For 11 zinc-doped crystals, the distance to the site's neighbours and substitution energy given here come from PBE calculations run in VASP.

```
crystal    crystal structure                             defect  mean distance to neighbours (Å)  substitution energy (eV)
AlAg                    P2/m         Zn-doped, cell of 32 atoms                             2.88                       0.1
AlIn                    R-3m         Zn-doped, cell of 32 atoms                             3.04                      -0.2
Al6CuAg                 Pmmm         Zn-doped, cell of 32 atoms                             2.80                       0.3
Hg2TeSe                 P3m1         Zn-doped, cell of 36 atoms                             2.64                      -0.7
GaInO3              P6_3/mmc         Zn-doped, cell of 30 atoms                             2.03                       2.7
Li2HfWO6                  R3         Zn-doped, cell of 40 atoms                             1.99                       2.8
BN               zinc blende         Zn-doped, cell of 54 atoms                             1.82                       7.3
Sb2Te2S                    –  Zn-doped, sheet, cell of 30 atoms                             3.18                       0.3
GaAl3N4               Pmc2_1         Zn-doped, cell of 32 atoms                             2.03                       4.5
Cu2AuAsS4              P-42m         Zn-doped, cell of 32 atoms                             2.34                      -1.8
AlNi               CsCl type         Zn-doped, cell of 32 atoms                             2.59                       1.5
```

- The substitution energies span -1.8 eV (Zn-doped Cu2AuAsS4) to 7.3 eV (Zn-doped BN).
- The substitution energy tends to run against the distance to the site's neighbours: a larger distance to the site's neighbours usually comes with a lower substitution energy.
- Compare Zn-doped Sb2Te2S with Zn-doped Cu2AuAsS4: the distance to the site's neighbours is 3.18 Å against 2.34 Å, while the substitution energy is 0.3 eV against -1.8 eV, so the substitution energy of Zn-doped Sb2Te2S is higher despite its larger distance to the site's neighbours.

Only neutral defects are considered. The pure elements serve as the source and sink for added or removed atoms.